# Table of crystals of space group Aea2 with mean nearest-neighbour distance and lattice parameter b

We calculate mean nearest-neighbour distance and lattice parameter b for 9 crystals of space group Aea2 with rev-vdW-DF2, running VASP, and list the results below.

```
crystal  mean nearest-neighbour distance (Å)  b (Å)
SO2                                    1.453   5.79
SeO2                                   1.657   5.60
TeO2                                   1.972   5.59
SCl                                    2.034   6.46
SBr                                    2.133   6.46
SI                                     2.258   6.69
SeBr                                   2.403   6.38
SeI                                    2.500   6.62
TeI                                    2.975   7.28
```

TeI has the largest mean nearest-neighbour distance in the table, at 2.975 Å, and SO2 the smallest, at 1.453 Å. The lattice parameter b and the mean nearest-neighbour distance tend to rise together here: a larger lattice parameter b usually comes with a larger mean nearest-neighbour distance. SO2 and TeO2 do not fit the tendency. With the larger lattice parameter b (5.79 Å against 5.59 Å), SO2 still has the smaller mean nearest-neighbour distance (1.453 Å against 1.972 Å). Replacing one element by the next heavier member of its group raises the mean nearest-neighbour distance each time: SI 2.258 Å, SeI 2.500 Å, TeI 2.975 Å.